We calculated the mean nearest-neighbour distance, formation energy, density and density of states near the Fermi level of 7 crystals of space group P-6m2 with LAK, using VASP 6.6.1, and collected the results in this table.

| crystal | mean nearest-neighbour distance (Å) | formation energy (eV/atom) | density (g/cm³) | DOS within 0.2 eV of the Fermi level (states/eV per atom) |
|---|---|---|---|---|
| ZrTiN2 | 2.214 | −1.6906 | 6.2 | 0.30 |
| ZrTaN2 | 2.246 | −1.4465 | 10.8 | 0.37 |
| V3MoN4 | 2.100 | −1.0746 | 6.9 | 0.32 |
| Ta3MoN4 | 2.229 | −1.0131 | 13.2 | 0.38 |
| Ti4AlGeC2 | 2.305 | −0.7805 | 4.7 | 0.38 |
| NbIr6Mo | 2.740 | −0.5256 | 18.5 | 0.47 |
| W3MoN4 | 2.199 | −0.1019 | 13.9 | 0.50 |

At −0.1019 eV/atom, the formation energy of W3MoN4 is the highest formation energy here. The lowest formation energy is that of ZrTiN2, at −1.6906 eV/atom. The density of states near the Fermi level and the formation energy mostly move together, so a higher density of states near the Fermi level usually means a higher formation energy.

ZrTaN2 and V3MoN4 go against the trend. With 0.37 states/eV per atom against 0.32 states/eV per atom, ZrTaN2 has the higher density of states near the Fermi level, yet its formation energy of −1.4465 eV/atom is lower than the −1.0746 eV/atom of V3MoN4. The 4 crystals that contain molybdenum have a mean formation energy of −0.6788 eV/atom, the others one of −1.3059 eV/atom.